I calculated the density of states near the Fermi level and Fermi velocity of 8 crystals of the NiAs type with WC in GPAW 26.7.0, and the results are in the table below. The crystal structures were relaxed beforehand with a different method, PBEsol. Unlike the other columns, the mean atomic mass was not calculated but taken from the formula.

| crystal | mean atomic mass (u) | DOS within 0.2 eV of the Fermi level (states/eV per atom) | mean Fermi velocity (×10⁵ m/s) |
|---|---|---|---|
| AlSb | 74.4 | 0.37 | 8.2 |
| CoSe | 69.0 | 0.92 | 3.2 |
| TaN | 97.5 | 0.23 | 5.4 |
| CrSe | 65.5 | 0.73 | 3.4 |
| MnS | 43.5 | 0.37 | 2.6 |
| VP | 41.0 | 0.61 | 2.4 |
| WN | 98.9 | 0.39 | 8.2 |
| ZrAs | 83.1 | 0.61 | 4.2 |

TaN and WN have nearly the same mean atomic mass (97.5 u and 98.9 u), but clearly different Fermi velocities: 5.4 ×10⁵ m/s against 8.2 ×10⁵ m/s. On the whole, the Fermi velocity tends to be higher where the mean atomic mass is higher. This does not hold for TaN and AlSb. Although TaN has a higher mean atomic mass, 97.5 u against 74.4 u, its Fermi velocity of 5.4 ×10⁵ m/s is lower than the 8.2 ×10⁵ m/s of AlSb.